Results for crystals that contain tellurium: shear modulus, longitudinal speed of sound and Poisson's ratio

The following values are calculated, not measured: shear modulus, longitudinal speed of sound and Poisson's ratio for 12 crystals that contain tellurium, obtained with PET-OMat-S in UPET 0.3.1.

| crystal | structure | shear modulus (GPa) | longitudinal speed of sound (km/s) | Poisson's ratio |
|---|---|---|---|---|
| Fe2TeC | Pmc2_1 | 54.37 | 4.6 | 0.275 |
| Mg6TeSe5 | C2/m | 37.88 | 5.0 | 0.221 |
| Be3Cd2TeS4 | R3m | 25.22 | 4.7 | 0.314 |
| CdSnTeS | P4/mmm | 23.10 | 3.6 | 0.292 |
| TbLuTe2 | R-3m | 22.17 | 3.3 | 0.340 |
| Mg2Zn2TeSe3 | Fmm2 | 19.79 | 4.2 | 0.313 |
| Al3Ga2InTe6 | Cm | 16.16 | 2.7 | 0.173 |
| Cd3Hg3TeS5 | P3m1 | 15.35 | 3.3 | 0.352 |
| Cu6TeSCl2 | C2 | 14.77 | 3.9 | 0.392 |
| CdAg2SnTe3S | Cm | 12.60 | 3.1 | 0.350 |
| CdNiTeSe | R3m | 7.99 | 3.2 | 0.426 |
| Na2AlGaTe4 | Pc | 7.27 | 2.8 | 0.347 |

The shear modulus and the Poisson's ratio broadly move in opposite directions. Crystals with a higher shear modulus mostly have a lower Poisson's ratio. An exception is Be3Cd2TeS4: its shear modulus (25.22 GPa) is higher than that of Al3Ga2InTe6 (16.16 GPa), yet its Poisson's ratio (0.314) is higher than that of Al3Ga2InTe6 (0.173). Likewise, Cu6TeSCl2 has a higher shear modulus than Na2AlGaTe4 (14.77 GPa compared with 7.27 GPa), while the Poisson's ratio of Cu6TeSCl2, 0.392, is higher than the 0.347 found for Na2AlGaTe4. At the upper end of the Poisson's ratio values is CdNiTeSe with 0.426. At the lower end is Al3Ga2InTe6 with 0.173.

As a caveat, the calculations do not demonstrate that all of these crystals can be produced. Some of them have so far been described only on paper.